**Progress table: lattice parameter c, band gap and formation energy of crystals of space group P4/mmm that contain fluorine**

I have now computed lattice parameter c, band gap and formation energy for 7 crystals of space group P4/mmm that contain fluorine with WC, running SIESTA, and the results are collected in the following table. The column of mean atomic mass is derived from the formula of each crystal rather than calculated.

| crystal | mean atomic mass (u) | c (Å) | band gap (eV) | formation energy (eV/atom) |
|---|---|---|---|---|
| TaTeF2 | 86.6 | 5.35 | 0.0 | -1.75 |
| NbTeF2 | 64.6 | 5.40 | 0.0 | -1.86 |
| VTeF2 | 54.1 | 5.40 | 0.0 | -1.89 |
| BaSrF4 | 50.2 | 6.01 | 6.7 | -4.06 |
| SrCdF4 | 46.0 | 5.61 | 4.1 | -3.15 |
| SrCaF4 | 33.9 | 5.64 | 6.9 | -4.07 |
| SrMgF4 | 31.3 | 5.53 | 5.7 | -3.70 |

- The lattice parameter c ranges from 5.35 Å for TaTeF2 to 6.01 Å for BaSrF4.
- Broadly, a crystal with a higher formation energy has a smaller lattice parameter c in these results.
- The trend does not hold for BaSrF4 and SrCaF4. Although the formation energy of BaSrF4 is higher (-4.06 eV/atom compared with -4.07 eV/atom), its lattice parameter c of 6.01 Å is larger than the 5.64 Å of SrCaF4.
- I split the table: the mean lattice parameter c is 5.38 Å for the 3 crystals that contain tellurium and 5.70 Å for the remaining ones.